## Crystals of space group C2/c: band gap, effective electron mass and formation energy

For 11 crystals of space group C2/c, the band gap, effective electron mass and formation energy were calculated with r2SCAN, using GPAW 26.7.0. The results are given in the following table.

| crystal | band gap (eV) | electron mass (mₑ) | formation energy (eV/atom) |
|---|---|---|---|
| LuScSi2O7 | 4.98 | 2.97 | -3.409 |
| MgZnSi2O6 | 4.73 | 0.48 | -2.720 |
| Al2Ge2O7 | 4.43 | 0.40 | -2.442 |
| CsAlS2 | 4.10 | 0.34 | -1.580 |
| Ta2O5 | 3.62 | 2.03 | -3.081 |
| CdSi2SnO6 | 3.42 | 1.70 | -2.248 |
| Na3BS3 | 2.97 | 1.57 | -1.146 |
| Li7TaAs4 | 1.87 | 0.71 | -0.815 |
| Li7NbAs4 | 1.65 | 0.92 | -0.817 |
| NaFeSn2O6 | 1.64 | 2.11 | -1.696 |
| AgSbS2 | 1.58 | 0.60 | -0.282 |

The data indicate that a smaller band gap is usually found alongside a higher formation energy. An exception is found in Al2Ge2O7 and Ta2O5: the formation energy of Al2Ge2O7 is higher (-2.442 eV/atom against -3.081 eV/atom), but its band gap of 4.43 eV is larger than the 3.62 eV of Ta2O5.